The following table gives the volumes per atom for 12 crystals that contain tin. These values come from PBEsol calculations carried out in VASP 6.6.1. Mean atomic masses are obtained from the formula and are not results of the calculations.

| crystal | volume per atom (Å³) | mean atomic mass (u) |
|---|---|---|
| Mg4SiSnO8 (C2/m) | 10.64 | 26.6 |
| Pd3Sn (Fm-3m) | 15.75 | 109.5 |
| ZrRu2Sn (Heusler) | 16.36 | 103.0 |
| CoAgSn2 (P-3m1) | 19.10 | 101.1 |
| Ge3SnSe2S2 (Pm) | 22.19 | 69.8 |
| SiGeSn (Pmm2) | 25.36 | 73.1 |
| Sn4Pb2TeSe2S3 (Cm) | 26.46 | 105.9 |
| Cd4SnTe4Se (R3m) | 26.77 | 115.8 |
| MgSnAs2 (R3m) | 27.58 | 73.2 |
| SrSn4 (Cmcm) | 27.84 | 112.5 |
| SiSn2Pb (R3m) | 32.59 | 118.2 |
| Ba2SnTe4 (I4/mmm) | 39.01 | 129.1 |

Ba2SnTe4 has the largest volume per atom in the table, and Mg4SiSnO8 has the smallest volume per atom. Crystals with a higher mean atomic mass tend to have a larger volume per atom as well. The trend does not hold for Pd3Sn and SiGeSn. Although the mean atomic mass of Pd3Sn is higher (109.5 u compared with 73.1 u), its volume per atom is smaller, at 15.75 Å³ against 25.36 Å³. The 3 crystals that contain tellurium have a mean volume per atom of 30.75 Å³, compared with 21.93 Å³ for the others.